This table reports the minimum optical phonon frequency, longitudinal speed of sound, volume per atom and bulk modulus of 9 crystals of space group Pm, calculated with PET-OMat-S using UPET 0.3.1.

| crystal | min. optical phonon at Γ (cm⁻¹) | longitudinal speed of sound (km/s) | volume per atom (Å³) | bulk modulus (GPa) |
|---|---|---|---|---|
| Ta3VB4 | 155.4 | 6.770 | 10.88 | 276.91 |
| Ni6PtIrSi8 | 74.1 | 5.846 | 12.91 | 171.40 |
| Mn3PtIrMo3 | 86.8 | 5.442 | 13.64 | 239.17 |
| Fe3Co4Pd | 80.3 | 5.437 | 11.93 | 179.66 |
| In2B2AsP3 | 20.3 | 4.603 | 18.60 | 63.22 |
| Pd3Pt2IrSi3 | 46.0 | 4.370 | 14.67 | 166.66 |
| Ga2In2As3N | 38.0 | 4.317 | 22.88 | 60.83 |
| TaNiIr2Si4 | 69.4 | 4.302 | 14.23 | 164.81 |
| In3Ni3Sn2 | 53.4 | 3.454 | 19.46 | 70.84 |

Among these crystals, Ta3VB4 has the highest bulk modulus, 276.91 GPa, and Ga2In2As3N the lowest bulk modulus, 60.83 GPa. Moving to entries with a higher bulk modulus, one usually finds that the minimum optical phonon frequency is higher as well. One deviation concerns In2B2AsP3 and Ga2In2As3N, where the bulk modulus is higher for In2B2AsP3 (63.22 GPa, compared with 60.83 GPa for Ga2In2As3N) but the minimum optical phonon frequency of In2B2AsP3 (20.3 cm⁻¹) is lower than that of Ga2In2As3N (38.0 cm⁻¹). Averaged over the 3 entries that contain indium, the bulk modulus is 64.96 GPa, whereas the remaining crystals average 199.77 GPa.

These calculations do not establish that all of the crystals can be made, and some of them exist only on paper.